### Single layers: computed effective electron mass and ionisation energy

Below you will find effective electron mass and ionisation energy of 15 single layers. The numbers come from rVV10 calculations run in the unnamed plane-wave code.

```json
[
  {"crystal": "MoS2", "electron mass (mₑ)": 0.477, "ionisation energy (eV)": 6.071},
  {"crystal": "PbSeO3", "electron mass (mₑ)": 0.916, "ionisation energy (eV)": 6.095},
  {"crystal": "MoSe2", "electron mass (mₑ)": 0.563, "ionisation energy (eV)": 5.454},
  {"crystal": "Bi3SbTe6", "electron mass (mₑ)": 0.090, "ionisation energy (eV)": 5.460},
  {"crystal": "CaCl2O4", "electron mass (mₑ)": 0.901, "ionisation energy (eV)": 5.033},
  {"crystal": "CrClO", "electron mass (mₑ)": 1.083, "ionisation energy (eV)": 5.904},
  {"crystal": "ScInTe3", "electron mass (mₑ)": 0.284, "ionisation energy (eV)": 5.270},
  {"crystal": "InSbS", "electron mass (mₑ)": 0.239, "ionisation energy (eV)": 5.471},
  {"crystal": "MoTe4Br", "electron mass (mₑ)": 0.391, "ionisation energy (eV)": 5.329},
  {"crystal": "MoTe2", "electron mass (mₑ)": 0.578, "ionisation energy (eV)": 5.013},
  {"crystal": "Bi2Te3", "electron mass (mₑ)": 0.084, "ionisation energy (eV)": 5.504},
  {"crystal": "SiS2", "electron mass (mₑ)": 0.284, "ionisation energy (eV)": 6.625},
  {"crystal": "InGeTe3", "electron mass (mₑ)": 0.098, "ionisation energy (eV)": 5.370},
  {"crystal": "In2SiS3", "electron mass (mₑ)": 0.761, "ionisation energy (eV)": 5.228},
  {"crystal": "MoO3", "electron mass (mₑ)": 0.658, "ionisation energy (eV)": 8.552}
]
```

The largest effective electron mass in the table belongs to CrClO, at 1.083 mₑ, and the smallest to Bi2Te3, at 0.084 mₑ. We could not find any clear link between ionisation energy and effective electron mass in these results. For MoSe2 and Bi2Te3 the ionisation energy is almost equal (5.454 eV vs. 5.504 eV), whereas the effective electron mass is clearly different (0.563 mₑ vs. 0.084 mₑ).